## Calculated maximum gap near the Fermi level, maximum atomic spin moment, defect formation energy and maximum shift of a host atom of point defects in crystals that contain bromine

Below are the maximum gap near the Fermi level, maximum atomic spin moment, defect formation energy and maximum shift of a host atom of 11 point defects in crystals that contain bromine. All values come from calculations with r2SCAN in VASP.

<table>
<tr><th>crystal</th><th>crystal structure</th><th>defect</th><th>max. gap near the Fermi level (eV)</th><th>max. spin moment of an atom (μB)</th><th>defect formation energy (eV)</th><th>max. shift of a host atom (Å)</th></tr>
<tr><td>LiBr</td><td>wurtzite</td><td>Br interstitial, cell of 37 atoms</td><td>3.718</td><td>0.350</td><td>5.141</td><td>1.36</td></tr>
<tr><td>Cs2ScCoBr6</td><td>P-3m1</td><td>Cs interstitial, cell of 31 atoms</td><td>0.716</td><td>1.950</td><td>1.339</td><td>1.15</td></tr>
<tr><td>Rb2TeBr6</td><td>Fm-3m</td><td>Br vacancy, cell of 35 atoms</td><td>0.812</td><td>0.358</td><td>1.656</td><td>0.29</td></tr>
<tr><td>K4Br2O</td><td>I4/mmm</td><td>K vacancy (14-fold site), cell of 34 atoms</td><td>1.571</td><td>0.214</td><td>2.144</td><td>0.28</td></tr>
<tr><td>CsK3IBr3</td><td>Pm-3m</td><td>K vacancy, cell of 31 atoms</td><td>4.827</td><td>0.094</td><td>4.937</td><td>0.28</td></tr>
<tr><td>KBr</td><td>CsCl type</td><td>H interstitial, cell of 33 atoms</td><td>2.454</td><td>0.312</td><td>2.501</td><td>0.26</td></tr>
<tr><td>Cs2BrCl</td><td>P4/mmm</td><td>Cs vacancy, cell of 31 atoms</td><td>5.509</td><td>0.065</td><td>5.080</td><td>0.24</td></tr>
<tr><td>CaBr2</td><td>P4_2/mnm</td><td>Br vacancy, cell of 23 atoms</td><td>3.279</td><td>0.048</td><td>4.566</td><td>0.13</td></tr>
<tr><td>Li6BrClO2</td><td>P4/mmm</td><td>Br vacancy, cell of 39 atoms</td><td>2.426</td><td>0.015</td><td>4.328</td><td>0.04</td></tr>
<tr><td>SrHBr</td><td>P4/nmm</td><td>H vacancy, cell of 23 atoms</td><td>2.736</td><td>0.046</td><td>1.440</td><td>0.03</td></tr>
<tr><td>K2BrCl</td><td>P4/mmm</td><td>Br vacancy, cell of 31 atoms</td><td>3.946</td><td>0.011</td><td>4.608</td><td>0.03</td></tr>
</table>

Of all entries, the Br interstitial in LiBr shows the highest defect formation energy and the Cs interstitial in Cs2ScCoBr6 the lowest, with 5.141 eV and 1.339 eV respectively. Taken over the whole table, a higher defect formation energy is mostly found together with a larger maximum gap near the Fermi level.

Compare the K vacancy in CsK3IBr3 and the Br interstitial in LiBr. Although the maximum gap near the Fermi level of the K vacancy in CsK3IBr3 is larger (4.827 eV against 3.718 eV), its defect formation energy (4.937 eV) is lower than the 5.141 eV of the Br interstitial in LiBr. A further case runs counter to this pattern. Of the two, the H vacancy in SrHBr has the larger maximum gap near the Fermi level (2.736 eV, against 1.571 eV for the K vacancy in K4Br2O), and still its defect formation energy is lower, with 1.440 eV compared with 2.144 eV. Of the entries, 3 contain chlorine, and their mean defect formation energy is 4.672 eV, compared with 2.966 eV for the remaining crystals. The H interstitial in KBr and the Br vacancy in Li6BrClO2 have nearly the same maximum gap near the Fermi level (2.454 eV and 2.426 eV) but clearly different defect formation energies: 2.501 eV and 4.328 eV.